**Band gap, effective hole mass and effective electron mass for a set of crystals of space group Pmn2_1**

Below are 6 crystals of space group Pmn2_1. Their band gap, effective hole mass and effective electron mass come from PBEsol calculations run in GPAW. All structures used here come from an earlier relaxation with PBE. The mean atomic mass is not a calculated result. It follows directly from the formula.

| crystal | mean atomic mass (u) | band gap (eV) | hole mass (mₑ) | electron mass (mₑ) |
|---|---|---|---|---|
| CaSO4 | 23 | 5.586 | 3.6 | 0.52 |
| Li3PO4 | 14 | 5.799 | 3.2 | 0.61 |
| GePbCl4 | 70 | 2.720 | 2.3 | 0.71 |
| InHO2 | 37 | 1.682 | 1.0 | 0.22 |
| In2SeS | 85 | 1.185 | 0.6 | 0.32 |
| MnCdS2 | 58 | 0.309 | 0.2 | 0.08 |

The largest band gap in the set belongs to Li3PO4 at 5.799 eV, the smallest to MnCdS2 at 0.309 eV. On the whole, the effective hole mass rises with the band gap: where the band gap is larger, the effective hole mass tends to be larger too. Compare Li3PO4 and CaSO4: the band gap is 5.799 eV for Li3PO4 and 5.586 eV for CaSO4, while the effective hole mass is 3.2 mₑ and 3.6 mₑ. So here the larger band gap goes with the smaller effective hole mass.